Listed here are 14 crystals of three elements together with their band gap and c-axis thermal expansion coefficient at 300 K, each obtained from a PBEsol calculation in VASP.

```
crystal   structure  band gap (eV)  c-axis thermal expansion coefficient at 300 K (×10⁻⁶/K)
CaMgO2         R-3m           4.32                                                     11.5
RbLuSe2        R-3m           1.75                                                     20.1
K2HgO2       I4/mmm           2.16                                                      8.6
InBP2           R3m           0.00                                                      5.0
K2PtBr4      P4/mmm           1.39                                                     77.8
CaMg2Sb2      P-3m1           0.68                                                     18.3
BaMg2P2       P-3m1           1.09                                                     13.8
TiSiN2         R-3m           0.00                                                      4.6
Ga2PN          P3m1           0.00                                                      3.5
Ta3NbC4      P4/mmm           0.00                                                      4.1
Au2SnBi       P-6m2           0.00                                                     10.4
RbLiSe       P4/nmm           2.37                                                     26.2
SrMg2As2      P-3m1           1.23                                                     16.4
Hf3TiN4      P4/mmm           0.00                                                      5.3
```

Crystals with a larger band gap mostly also have a larger c-axis thermal expansion coefficient at 300 K. K2HgO2 goes against this trend. Its band gap is larger than that of CaMg2Sb2, 2.16 eV against 0.68 eV. Yet its c-axis thermal expansion coefficient at 300 K is smaller, 8.6 ×10⁻⁶/K against 18.3 ×10⁻⁶/K. The c-axis thermal expansion coefficient at 300 K is largest for K2PtBr4 and smallest for Ga2PN, with values of 77.8 ×10⁻⁶/K and 3.5 ×10⁻⁶/K.